# Calculated band gaps of crystals of space group I-4m2

Calculated values of band gaps are reported here for 8 crystals of space group I-4m2. They were obtained with the unnamed plane-wave code at the PBE level. Unlike the other columns, the mean atomic mass is obtained from the formula alone and not from the calculations.

| crystal | mean atomic mass (u) | band gap (eV) |
|---|---|---|
| Al2BN3 | 17.8 | 2.99 |
| SiC | 20.0 | 1.12 |
| Be3S5 | 23.4 | 0.40 |
| ZrAl2N3 | 31.2 | 0.00 |
| AlB2As3 | 45.6 | 0.63 |
| CeCoSi3 | 56.7 | 0.00 |
| Zn3Cd2S5 | 58.1 | 1.45 |
| AlGa2As3 | 65.2 | 0.64 |

No clear relation between the band gap and the mean atomic mass is apparent in this table. A similar band gap does not imply a similar mean atomic mass: AlB2As3 and AlGa2As3 have a band gap of 0.63 eV and 0.64 eV respectively, whereas their mean atomic masses are 45.6 u and 65.2 u.

Band gaps calculated with PBE are usually smaller than measured values.